# Computed density and volume per atom of crystals of two elements

Here are density and volume per atom for 12 crystals of two elements. The calculations used MS2 and were carried out in GPAW. Mean atomic masses were not calculated by the method. They are taken from the formula.

| crystal | density (g/cm³) | mean atomic mass (u) | volume per atom (Å³) |
|---|---|---|---|
| LiAl (Fd-3m) | 1.78 | 16.96 | 15.8 |
| TiO2 (P3_221) | 2.41 | 26.62 | 18.4 |
| Li3Sb (P6_3/mmc) | 3.05 | 35.65 | 19.4 |
| RbF (P6_3/mmc) | 3.12 | 52.23 | 27.8 |
| Ga4C (P-43m) | 6.09 | 58.18 | 15.9 |
| Ni3Ge (Cu3Au type) | 9.48 | 62.18 | 10.9 |
| NbGe2 (P6_222) | 8.32 | 79.39 | 15.8 |
| CsCl (P6_3/mmc) | 2.66 | 84.18 | 52.6 |
| LaP (rock salt) | 5.12 | 84.94 | 27.6 |
| LaCu2 (P6/mmm) | 7.30 | 88.67 | 20.2 |
| GeSn (zinc blende) | 5.59 | 95.67 | 28.4 |
| TaMo (CsCl type) | 14.04 | 138.45 | 16.4 |

A higher density tends to go with a higher mean atomic mass. Ni3Ge and GeSn are one exception to this. The density of Ni3Ge is higher (9.48 g/cm³ against 5.59 g/cm³). Its mean atomic mass is lower (62.18 u against 95.67 u).

Density equals mean atomic mass over volume per atom. The atoms of GeSn are heavier than those of Ni3Ge. They also take up more room, at 28.4 Å³ against 10.9 Å³. The volume wins, so GeSn is the less dense crystal. The tendency also fails for Ga4C and CsCl. Ga4C has the higher density of the two, with 6.09 g/cm³ compared to 2.66 g/cm³. Its mean atomic mass of 58.18 u is nevertheless lower than the 84.18 u of CsCl. The volume per atom is 52.6 Å³ for CsCl and 15.9 Å³ for Ga4C. This difference outweighs the heavier atoms of CsCl. That is why CsCl is less dense than Ga4C. The density ranges from 1.78 g/cm³ for LiAl to 14.04 g/cm³ for TaMo.